**On the band gap, mean nearest-neighbour distance and density of crystals of four elements**

This table collects calculated values of band gap, mean nearest-neighbour distance and density for 10 crystals of four elements. The calculations used PBEsol+D3(BJ)-ATM as implemented in the unnamed code. The formula alone fixes the mean atomic mass listed in the table.

| crystal | structure | band gap (eV) | mean nearest-neighbour distance (Å) | density (g/cm³) | mean atomic mass (u) |
|---|---|---|---|---|---|
| KLaHf2O6 | P4/mmm | 3.5 | 2.192 | 7.77 | 63 |
| AlGaIn2O6 | P-6m2 | 1.9 | 1.954 | 6.32 | 42 |
| Al4GaAs4P | R3m | 1.1 | 2.408 | 3.88 | 51 |
| WMoSe2S2 | P-6m2 | 0.6 | 2.448 | 7.86 | 84 |
| AlGaIn2S6 | P-6m2 | 0.5 | 2.410 | 4.27 | 52 |
| Ga3InSbP3 | R3m | 0.3 | 2.416 | 4.92 | 67 |
| Sr2NbRuO6 | I4/m | 0.0 | 2.098 | 6.36 | 47 |
| AlGaIn2Se6 | P-6m2 | 0.0 | 2.541 | 5.62 | 80 |
| VPtSe3S | P3m1 | 0.0 | 2.446 | 7.72 | 86 |
| TiPtSe3S | P3m1 | 0.0 | 2.472 | 7.42 | 85 |

The mean nearest-neighbour distance broadly follows the mean atomic mass. VPtSe3S and AlGaIn2Se6 form an exception. The mean atomic mass of VPtSe3S (86 u) is higher than that of AlGaIn2Se6 (80 u). Even so, the mean nearest-neighbour distance of VPtSe3S (2.446 Å) is smaller than that of AlGaIn2Se6 (2.541 Å). At 2.541 Å, the mean nearest-neighbour distance of AlGaIn2Se6 is the largest in the table. At the other end stands AlGaIn2O6, with 1.954 Å.

Band gaps calculated with PBEsol+D3(BJ)-ATM are usually smaller than measured ones.